Calculated mean nearest-neighbour distance and density of crystals that contain lanthanum

The following table gives mean nearest-neighbour distance and density for 12 crystals that contain lanthanum. The values were obtained from r2SCAN calculations performed with the unnamed code. Mean atomic mass is included as a quantity fixed by the formula, independent of the calculations.

```
crystal	structure	mean atomic mass (u)	mean nearest-neighbour distance (Å)	density (g/cm³)
La3Pb	Cu3Au type	156.0	3.5930	7.90
La2Pb	P6_3/mmc	161.7	3.3694	8.11
La2BiO2	I4/mmm	103.8	2.6420	7.28
LaScAl2O6	I-42m	33.4	1.9754	5.45
Ba3LaBi2	Immm	161.5	3.5817	6.27
Li2La2GaIn11	Fmm2	101.5	3.1362	6.87
La2ScAlO6	R3	44.6	2.0519	5.54
La3ScGe3	P-6m2	97.1	2.9633	5.57
LaLuTi2O6	I-42m	50.6	2.0732	7.20
LaNi2SiPb	I4mm	98.3	2.5195	8.52
LaMg2TaO6	P4/mmm	46.4	2.2046	4.99
NaLaZr2O6	Imm2	44.0	2.1485	5.41
```

Of all entries, the mean nearest-neighbour distance is largest for La3Pb, at 3.5930 Å, and smallest for LaScAl2O6, at 1.9754 Å. As a rule, though not without exception, the crystals with a higher mean atomic mass also show a larger mean nearest-neighbour distance. La2Pb and La3Pb run against this tendency. The mean atomic mass of La2Pb is higher (161.7 u against 156.0 u), yet its mean nearest-neighbour distance is smaller (3.3694 Å against 3.5930 Å).